This entry collects c-axis product of resistivity and mean free path, elastic constant C11 and Young's modulus of 14 crystals that contain copper, each obtained with PBEsol in VASP.

```
crystal	structure	c-axis product of resistivity and mean free path (×10⁻¹⁶ Ω m²)	C11 (GPa)	Young's modulus (GPa)
TiCuAg	P3m1	12.4	173.4	82.6
Al2Cu	P4/mmm	7.9	200.6	140.1
CuAgRu	P3m1	10.4	313.4	166.6
ScCu2	I4/mmm	15.1	143.0	126.1
InCuSn2	P4/mmm	8.0	68.4	19.2
Al2CuPt	P4/mmm	9.1	257.6	135.5
TiAl4Cu	I4/mmm	7.0	99.8	111.4
NbCuPtRu	P4mm	24.9	313.7	230.2
TiTaCu	P4/nmm	18.3	214.0	173.9
Cu2Mo	P6/mmm	5.9	339.5	236.7
Ti2CuW	P4/mmm	9.4	241.1	159.6
AlCuPt2	P3m1	31.3	323.2	205.9
NiCu2Ag	P-3m1	10.7	252.2	149.6
CuAuSn2	P-3m1	11.8	123.2	86.1
```

AlCuPt2 has the largest c-axis product of resistivity and mean free path in the table (31.3 ×10⁻¹⁶ Ω m²), and Cu2Mo has the smallest c-axis product of resistivity and mean free path (5.9 ×10⁻¹⁶ Ω m²). The table gives no sign of a systematic relation between Young's modulus and c-axis product of resistivity and mean free path. The mean c-axis product of resistivity and mean free path is 21.8 ×10⁻¹⁶ Ω m² for the 3 crystals that contain platinum and 10.6 ×10⁻¹⁶ Ω m² for all others.